This table reports calculated outward shift of the neighbours, defect formation energy and maximum shift of a host atom for 15 point defects in crystals that contain oxygen. The calculations used MACE-MPA-0 in MACE.

```
crystal,crystal structure,defect,mean outward shift of neighbours (Å),defect formation energy (eV),max. shift of a host atom (Å)
ZrTi2Pb3O9,Cmm2,"O vacancy (next to 1 Ti), cell of 29 atoms",0.038,5.293,0.23
HfSiO4,F-43m,"Si-on-Hf antisite, cell of 24 atoms",-0.264,2.772,0.26
ZnBeO2,P3m1,"O vacancy (next to 1 Be), cell of 35 atoms",0.298,3.704,0.33
Mg2Zn3O5,R3m,"O vacancy (site 2 of 5), cell of 29 atoms",-0.088,5.868,0.29
Zr2HfTiO8,I-4,"Hf-on-Zr antisite (4-fold site), cell of 24 atoms",-0.027,-0.581,0.03
Ga2CO,P3m1,"O vacancy, cell of 35 atoms",-0.134,3.599,0.24
SnO2,Pbcn,"Sn vacancy, cell of 47 atoms",0.105,5.181,0.24
ZrO2,P4_2/nmc,"Zr vacancy, cell of 23 atoms",0.368,15.333,0.61
Sr2HfSnO6,I4/m,"Sr vacancy, cell of 29 atoms",0.133,8.058,0.27
Ba5SrO6,C2/m,"O vacancy (next to 4 Ba and 2 Sr), cell of 23 atoms",0.105,5.262,0.16
ZrHf3O8,Pmm2,"O vacancy (site 2 of 6), cell of 23 atoms",0.089,5.918,0.16
TaInSi2O8,I-4m2,"Si vacancy (site 2 of 2), cell of 35 atoms",0.064,13.463,0.19
ZrTiO4,P2/c,"Zr vacancy, cell of 35 atoms",0.279,12.753,1.31
BaSnO3,P4/mmm,"O vacancy (site 1 of 2), −3% biaxial strain in the (001) plane, cell of 29 atoms",-0.074,3.616,0.33
KBrO3,R3m,"O vacancy, cell of 44 atoms",-0.182,1.000,0.34
```

The outward shift of the neighbours of the Zr vacancy in ZrO2, 0.368 Å, is the largest outward shift of the neighbours in the set. At the other end lies the Si-on-Hf antisite in HfSiO4, with -0.264 Å. For the majority of entries, a larger outward shift of the neighbours is accompanied by a higher defect formation energy. The O vacancy in ZnBeO2 and the Si vacancy in TaInSi2O8 depart from this tendency. The O vacancy in ZnBeO2 has the larger outward shift of the neighbours (0.298 Å against 0.064 Å), yet its defect formation energy (3.704 eV) is lower than that of the Si vacancy in TaInSi2O8 (13.463 eV). A similar departure occurs for the Hf-on-Zr antisite in Zr2HfTiO8 and the O vacancy in Ga2CO. Although the Hf-on-Zr antisite in Zr2HfTiO8 has the larger outward shift of the neighbours (-0.027 Å, compared with -0.134 Å for the O vacancy in Ga2CO), the defect formation energy of the Hf-on-Zr antisite in Zr2HfTiO8 is lower, at -0.581 eV against 3.599 eV.